Minimum direct gap and effective hole mass of crystals that contain oxygen

Table entries give the minimum direct gap and effective hole mass for 12 crystals that contain oxygen. These values come from PW91 calculations carried out in FLEUR MaX-R8.1. Before these calculations, all structures were relaxed with PBEsol. The column of mean atomic masses is derived from the formula, not from the calculations.

| crystal | structure | minimum direct gap (eV) | mean atomic mass (u) | hole mass (mₑ) |
|---|---|---|---|---|
| PbTiO3 | cubic perovskite | 1.619 | 60.61 | 0.430 |
| ZnSnO3 | R32 | 1.323 | 46.42 | 1.698 |
| TaAlPb2O6 | Fm-3m | 2.752 | 71.83 | 0.449 |
| HfTiPb2O6 | Fm-3m | 2.584 | 73.68 | 0.460 |
| Sr2HfTiO6 | I4/m | 2.823 | 49.76 | 2.022 |
| LuScAl2O6 | Fm-3m | 1.790 | 36.99 | 0.682 |
| KScTi2O6 | I-42m | 2.071 | 27.58 | 1.122 |
| BeO | wurtzite | 7.668 | 12.51 | 1.050 |
| LaScAl2O6 | R32 | 3.830 | 33.38 | 1.008 |
| Ba2TiPbO6 | P4/mmm | 1.225 | 62.57 | 1.284 |
| Mg2ZnCdO4 | P4mm | 2.200 | 36.30 | 0.669 |
| ZrSnO4 | Cmmm | 2.217 | 45.66 | 1.620 |

The effective hole mass ranges from 0.430 mₑ for PbTiO3 to 2.022 mₑ for Sr2HfTiO6. Knowing the mean atomic mass of a crystal in this table says little about its effective hole mass.